## Table of elastic constant C33, Poisson's ratio and basal-plane thermal expansion coefficient at 300 K for crystals that contain phosphorus

This table lists elastic constant C33, Poisson's ratio and basal-plane thermal expansion coefficient at 300 K for 8 crystals that contain phosphorus. All values were calculated with PET-OMAD-S in UPET.

| crystal | structure | C33 (GPa) | Poisson's ratio | basal-plane thermal expansion coefficient at 300 K (×10⁻⁶/K) |
|---|---|---|---|---|
| AlGa3P4 | R3m | 157.2 | 0.265 | 4 |
| Al3Sb2P | P3m1 | 116.9 | 0.286 | 2 |
| SrAgP | P6_3/mmc | 79.2 | 0.232 | 11 |
| NaZnP | P4/nmm | 71.9 | 0.254 | 25 |
| In2PN | P3m1 | 173.2 | 0.317 | 0 |
| GaInAsP | R3m | 127.7 | 0.292 | 6 |
| LiBeP | P4/nmm | 119.3 | 0.191 | 18 |
| CaZn2P2 | P-3m1 | 113.3 | 0.244 | 12 |

A larger basal-plane thermal expansion coefficient at 300 K tends to go with a lower Poisson's ratio. NaZnP and SrAgP run against this tendency. The basal-plane thermal expansion coefficient at 300 K of NaZnP is larger, at 25 ×10⁻⁶/K against 11 ×10⁻⁶/K. Yet its Poisson's ratio is higher, at 0.254 against 0.232.